## Work function and density of states near the Fermi level for a set of films with (100) faces

Listed below are the work function and density of states near the Fermi level of 8 films with (100) faces, as calculated in Quantum ESPRESSO with PW91. Structural relaxation had been carried out beforehand with PBEsol, and the resulting structures were used without further change.

```
crystal	crystal structure	film	work function (eV)	DOS within 0.2 eV of the Fermi level (states/eV per atom)
Ba3SrLa(100)	–	11 Å, La at the surface	2.63	1.73
Ba4Sr(100)	–	11 Å, Ba at the surface	2.34	1.35
TiCd(100)	P4/nmm	10.0 Å	3.65	0.99
InTlPd6(100)	–	8 Å, Tl at the surface	4.62	0.59
InPd3(100)	–	8 Å, In at the surface	4.68	0.55
In8Cu3Ag3Sn4(100)	–	10 Å, Sn at the surface	4.29	0.49
RuB2(100)	Pmmn	5.7 Å	5.11	0.36
PtSi(100)	Pnma	11.2 Å	5.01	0.28
```

- The density of states near the Fermi level ranges from 0.28 states/eV per atom for PtSi(100) to 1.73 states/eV per atom for Ba3SrLa(100).
- The density of states near the Fermi level and the work function tend to move in opposite directions: crystals with a higher density of states near the Fermi level mostly show a smaller work function.
- The tendency does not hold for Ba3SrLa(100) and Ba4Sr(100). The density of states near the Fermi level is 1.73 states/eV per atom for Ba3SrLa(100) and 1.35 states/eV per atom for Ba4Sr(100), but the work function of Ba3SrLa(100), 2.63 eV, is larger than the 2.34 eV of Ba4Sr(100).